Mean nearest-neighbour distance and density of crystals of two elements

Using LAMMPS with EAM, the mean nearest-neighbour distance and density were calculated for 12 crystals of two elements. The table below shows what came out. The mean atomic mass is given for reference. It follows from the formula and is not something the calculations produce.

```
crystal	structure	mean nearest-neighbour distance (Å)	density (g/cm³)	mean atomic mass (u)
PdPt3	Pmmm	2.753	19.267	172.91
AgAu2	CdI2 type	2.851	16.459	167.27
W4Mo	C2/m	2.735	17.400	166.26
TaCu	R-3m	2.700	14.177	122.25
Ni3Pt	Cu3Au type	2.530	13.457	92.79
AlAg3	Pmmn	2.856	8.528	87.65
TiMo4	I4/m	2.732	9.005	86.33
CoAg	P4mm	2.632	9.720	83.40
Al3Pt	Cu3Au type	2.793	7.438	69.01
Al3Ag	P4/mmm	2.853	4.708	47.20
Al2Cu	P-3m1	2.569	4.720	39.17
Al7Cu	C2/m	2.696	3.534	31.55
```

The mean nearest-neighbour distance spans a range from 2.530 Å for Ni3Pt up to 2.856 Å for AlAg3. These are the smallest and largest values in the table. Sorting the crystals by mean atomic mass does not bring any order into the mean nearest-neighbour distance. In this table, the two properties are not clearly related.